Below are 14 crystals of space group R-3m. Their density, formation energy and elastic constant C13 were calculated with PBEsol. The program was Quantum ESPRESSO 7.5.

\begin{tabular}{lrrr}
\hline
crystal & density (g/cm³) & formation energy (eV/atom) & C13 (GPa) \\
\hline
ScAuO2 & 8.4 & -2.2708 & 118.6 \\
InCuO2 & 6.4 & -1.1806 & 110.9 \\
NaLiCo2O4 & 5.1 & -1.4807 & 75.8 \\
LiCoO2 & 5.1 & -1.5818 & 74.2 \\
ScAuS2 & 5.8 & -1.2049 & 65.1 \\
ScAuTe2 & 6.6 & -0.6239 & 43.0 \\
Ba2CuClO2 & 4.6 & -2.1589 & 34.3 \\
NaInF2 & 4.8 & -2.1181 & 29.9 \\
LiHF2 & 2.3 & -2.3770 & 29.7 \\
RbScSe2 & 4.5 & -1.6084 & 25.5 \\
Ca2HN & 2.5 & -0.9025 & 22.2 \\
Ba2HN & 5.2 & -0.5897 & 20.1 \\
Sr2HN & 4.1 & -0.7179 & 20.1 \\
NaP3 & 1.6 & 0.3083 & 10.3 \\
\hline
\end{tabular}

- The elastic constant C13 ranges from 10.3 GPa for NaP3 to 118.6 GPa for ScAuO2.
- The elastic constant C13 and the density tend to rise together. There may be exceptions.
- The tendency does not hold for Ba2CuClO2 and Ba2HN. The elastic constant C13 of Ba2CuClO2 is 34.3 GPa, that of Ba2HN is 20.1 GPa. The density of Ba2CuClO2 is 4.6 g/cm³, that of Ba2HN is 5.2 g/cm³, so it is lower for Ba2CuClO2.
- NaLiCo2O4 and ScAuTe2 are another exception. NaLiCo2O4 has the higher elastic constant C13, with 75.8 GPa against 43.0 GPa. Yet its density of 5.1 g/cm³ is lower than that of ScAuTe2, which is 6.6 g/cm³.
- Split the table into two groups. The 5 crystals that contain oxygen have a mean elastic constant C13 of 82.8 GPa. The rest have a mean of 29.5 GPa.